**Volume per atom and density of crystals that contain lanthanum: Calculated Values**

The table lists the volume per atom and density of 6 crystals that contain lanthanum, calculated with PBE+D3 in Quantum ESPRESSO 7.5.

```
crystal,structure,volume per atom (Å³),density (g/cm³)
CaLa,P4/nmm,38.03,3.9
CaLa,P4/mmm,37.67,3.9
La2TeS2,I4/mmm,29.76,5.2
LaI2,I4/mmm,35.84,6.1
La2O3,P-3m1,16.23,6.7
LaAl2BiO6,I-42m,10.95,7.5
```

As the density increases, the volume per atom mostly decreases. LaI2 and La2TeS2 run against this tendency: LaI2 has the higher density (6.1 g/cm³ against 5.2 g/cm³), yet its volume per atom is larger, 35.84 Å³ against 29.76 Å³. A larger volume per atom would lower the density of LaI2, but its atoms are heavier on average: 130.9 u for LaI2, 93.9 u for La2TeS2. As density is mean atomic mass over volume per atom, the mass wins and LaI2 is denser.